We ran PET-OMat-S+D3(BJ) calculations in UPET for 11 crystals of four elements, and the table gives their elastic constant C13, density and bulk modulus.

| crystal | structure | C13 (GPa) | density (g/cm³) | bulk modulus (GPa) |
|---|---|---|---|---|
| CsTlICl | P4mm | 3 | 4.6 | 11.74 |
| TiSnSeS3 | P3m1 | 14 | 4.5 | 39.24 |
| GeSnSe3S | P3m1 | 16 | 5.5 | 42.27 |
| TaNb2PO10 | P-4 | 22 | 5.1 | 48.66 |
| SbAsTe2S | R3m | 28 | 6.0 | 40.08 |
| Zn6Te2Se3S | P3m1 | 32 | 5.3 | 58.31 |
| Cd3TeSeS | P3m1 | 36 | 5.4 | 47.63 |
| MgZn2Te2Se | I-4m2 | 39 | 4.9 | 47.52 |
| Ga4B2Sb3As3 | P3m1 | 48 | 5.5 | 63.87 |
| Al2InAs2N | I-4m2 | 71 | 4.8 | 86.41 |
| Na2SnTeO6 | R-3 | 82 | 5.5 | 139.57 |

Na2SnTeO6 tops the table in bulk modulus with 139.57 GPa, while CsTlICl comes last with 11.74 GPa. The bulk modulus and the elastic constant C13 tend to rise together: a higher bulk modulus usually comes with a higher elastic constant C13. An exception appears with TaNb2PO10 (bulk modulus 48.66 GPa, elastic constant C13 22 GPa) and MgZn2Te2Se (bulk modulus 47.52 GPa, elastic constant C13 39 GPa): the crystal with the higher bulk modulus, TaNb2PO10, has the lower elastic constant C13.